Mean nearest-neighbour distance and surface energy of films that contain nitrogen

The table lists mean nearest-neighbour distance and surface energy for 14 films that contain nitrogen. All values were calculated with PET-MAD-S 1.6+D3(BJ) in UPET.

| crystal | crystal structure | film | mean nearest-neighbour distance (Å) | surface energy (J/m²) |
|---|---|---|---|---|
| Sc3AlInN5(010) | Cm | 6.7 Å | 2.13 | 1.6 |
| ScN(001) | rock salt | 13.5 Å | 2.20 | 1.8 |
| ScAlN2(110) | P4/mmm | 6.4 Å | 2.06 | 1.6 |
| Sc4InN5(100) | C2/m | 18.4 Å | 2.15 | 3.9 |
| YScInN3(110) | I4mm | 7.1 Å | 2.25 | 1.3 |
| ZnSiN2(11-20) | P3m1 | 6.1 Å | 1.74 | 1.5 |
| YSc2Al2N5(100) | C2/m | 18.4 Å | 2.04 | 3.5 |
| Sc5GaN6(100) | C2/m | 20.3 Å | 2.18 | 1.7 |
| Al2Ga3SbAs3N3(10-10) | P31m | 15.4 Å | 2.11 | -0.5 |
| ZnGeN2(100) | Pna2_1 | 5.4 Å | 1.79 | 1.9 |
| Sc2InN3(110) | I4/mmm | 6.7 Å | 2.22 | 1.5 |
| GaInN2(11-20) | P3m1 | 10.1 Å | 1.96 | 1.6 |
| GaIn3N4(11-20) | R3m | 6.9 Å | 2.01 | 1.6 |
| Ge3N4(0001) | P6_3/m | 6.2 Å | 1.77 | 2.4 |

Compare the two ends. YScInN3(110) shows the largest mean nearest-neighbour distance, 2.25 Å. ZnSiN2(11-20) shows the smallest mean nearest-neighbour distance, 1.74 Å. Surface energy and mean nearest-neighbour distance do not follow each other in any clear way in this set.